In this round I calculated electron affinity, ionisation energy and minimum direct gap for 15 films with (11-20) faces using VASP with r2SCAN+D3(BJ), and I list the values here. The starting point was a set of structures relaxed earlier with PBEsol.

| crystal | crystal structure | film | electron affinity (eV) | ionisation energy (eV) | minimum direct gap (eV) |
|---|---|---|---|---|---|
| Zn2TeS(11-20) | P3m1 | 6.1 Å | 3.358 | 5.8 | 2.678 |
| CdHgTeS(11-20) | P3m1 | 8.7 Å | 4.335 | 5.7 | 1.367 |
| Al3As2P(11-20) | P3m1 | 5.9 Å | 5.105 | 5.6 | 0.662 |
| ZnHg4Se5(11-20) | R3m | 6.4 Å | 4.415 | 5.6 | 1.145 |
| Al2SbP(11-20) | P3m1 | 8.2 Å | 3.841 | 5.3 | 1.490 |
| MgSnN2(11-20) | R3m | 6.8 Å | 4.628 | 5.3 | 0.638 |
| Ga3In2As5(11-20) | R3m | 8.2 Å | 3.865 | 5.2 | 1.409 |
| In3As2N(11-20) | P3m1 | 6.0 Å | 4.485 | 5.1 | 0.838 |
| InSb(11-20) | wurtzite | 9.2 Å | 3.709 | 5.0 | 1.409 |
| NaBiS2(11-20) | R-3m | 8.0 Å | 2.804 | 4.9 | 2.279 |
| Cd4BiPCl2(11-20) | – | 9 Å, Bi at the surface | 3.922 | 4.9 | 0.995 |
| Al4C3(11-20) | R-3m | 6.7 Å | 3.193 | 4.9 | 1.940 |
| SiGeSn2(11-20) | R3m | 6.4 Å, H-capped | 3.346 | 4.8 | 1.624 |
| InCuO2(11-20) | P6_3/mmc | 8.3 Å | 4.074 | 4.6 | 0.496 |
| NaSnN(11-20) | P6_3mc | 6.6 Å | 2.594 | 3.5 | 0.926 |

Among these results, NaSnN(11-20) has the smallest electron affinity (2.594 eV) and Al3As2P(11-20) the largest electron affinity (5.105 eV). Broadly, a crystal with a larger electron affinity has a smaller minimum direct gap in these results.

The trend does not hold for Al2SbP(11-20) and NaSnN(11-20). Although the electron affinity of Al2SbP(11-20) is larger (3.841 eV compared with 2.594 eV), its minimum direct gap of 1.490 eV is larger than the 0.926 eV of NaSnN(11-20). In3As2N(11-20) and InCuO2(11-20) break the tendency as well. In my results In3As2N(11-20) has the larger electron affinity, 4.485 eV against 4.074 eV for InCuO2(11-20), while its minimum direct gap of 0.838 eV is larger than the 0.496 eV I obtained for InCuO2(11-20). Among the crystals that contain arsenic, 3 in all, the electron affinity averages 4.485 eV, against 3.685 eV for the others.